**Computed substitution energy and gap between filled and empty levels for point defects in crystals that contain gold**

This report covers 9 point defects in crystals that contain gold. Their substitution energy and gap between filled and empty levels were obtained from PBEsol calculations carried out in GPAW and are given in the following table.

| crystal | crystal structure | defect | substitution energy (eV) | gap between filled and empty levels (eV) |
|---|---|---|---|---|
| Au3AsS3 | R3c | Sb-doped, cell of 28 atoms | −0.421 | 1.1 |
| Au2O3 | Fdd2 | N-doped, cell of 30 atoms | 2.978 | 0.9 |
| K3Au3Sb2 | R-3m | Na-doped, cell of 32 atoms | 0.291 | 0.8 |
| AlAuAsBr | Cc | Si-doped, cell of 32 atoms | 1.897 | 0.3 |
| MgTiAu2Ge2 | R3m | Si-doped, cell of 24 atoms | 0.043 | 0.2 |
| ScAuSn | half-Heusler | As-doped, cell of 24 atoms | 0.736 | 0.0 |
| Ti2CoAuGe2 | Pmn2_1 | Zn-doped, cell of 24 atoms | 0.014 | 0.0 |
| YScGaAu | P-43m | Ti-doped, cell of 32 atoms | 0.820 | 0.0 |
| Na3AuS2 | R-3c | Zn-doped, cell of 24 atoms | 1.456 | 0.0 |

A comparison of substitution energy and gap between filled and empty levels across the table reveals no clear trend.